Crystals of three elements: maximum zone-centre phonon frequency without LO shift and Fermi velocity

This table lists the maximum zone-centre phonon frequency without LO shift and Fermi velocity of 10 crystals of three elements, as calculated with rev-vdW-DF2 in CP2K.

```
crystal     structure  max. phonon at Γ, no LO shift (cm⁻¹)  mean Fermi velocity (×10⁵ m/s)
Li2AlAg         F-43m                                389.97                            9.90
ZnPt2Sn         F-43m                                147.65                            6.72
PdPtSi   half-Heusler                                321.91                            6.24
SrAlGe          P-6m2                                344.39                            6.04
GePbC2           P3m1                                568.78                            5.04
Nb2AlCu          Pmmm                                340.69                            3.83
Ti2PtMo       Heusler                                265.00                            3.39
GePbAs2           R3m                                276.53                            3.22
Ti2AlMo       Heusler                                333.27                            3.14
RuPbN2            R3m                                567.77                            2.40
```

In these data, maximum zone-centre phonon frequency without LO shift and Fermi velocity do not appear to be related in any clear way. Of all entries, GePbC2 has the highest maximum zone-centre phonon frequency without LO shift, at 568.78 cm⁻¹, and ZnPt2Sn the lowest, at 147.65 cm⁻¹. Maximum zone-centre phonon frequency without LO shift averages 471.03 cm⁻¹ among the 3 crystals that contain lead and 306.13 cm⁻¹ among the others.